### Crystals of three elements: Fermi velocities

The values in this table are calculated Fermi velocities for 9 crystals of three elements, obtained with PBE as implemented in GPAW 26.7.0. Before these calculations, all structures had been relaxed with LDA. Unlike the other columns, the mean atomic mass follows directly from each formula.

| crystal | mean atomic mass (u) | mean Fermi velocity (×10⁵ m/s) |
|---|---|---|
| NiCuRh2 (Cm) | 82.0 | 2.1 |
| Cu2NF (P-4m2) | 40.0 | 3.7 |
| LaHfPt2 (Amm2) | 176.9 | 4.4 |
| CaHfPt2 (Amm2) | 152.2 | 4.6 |
| SrHfPt2 (Amm2) | 164.1 | 4.6 |
| Al2CuRu (P4/mmm) | 54.6 | 6.6 |
| AuHgPd2 (Heusler) | 152.6 | 8.2 |
| ZrNbN2 (P4/mmm) | 53.0 | 9.0 |
| GaInTe2 (R-3m) | 109.9 | 9.6 |

The mean atomic mass and the Fermi velocity show no clear relation in this table. The Fermi velocity is highest for GaInTe2 (9.6 ×10⁵ m/s) and lowest for NiCuRh2 (2.1 ×10⁵ m/s).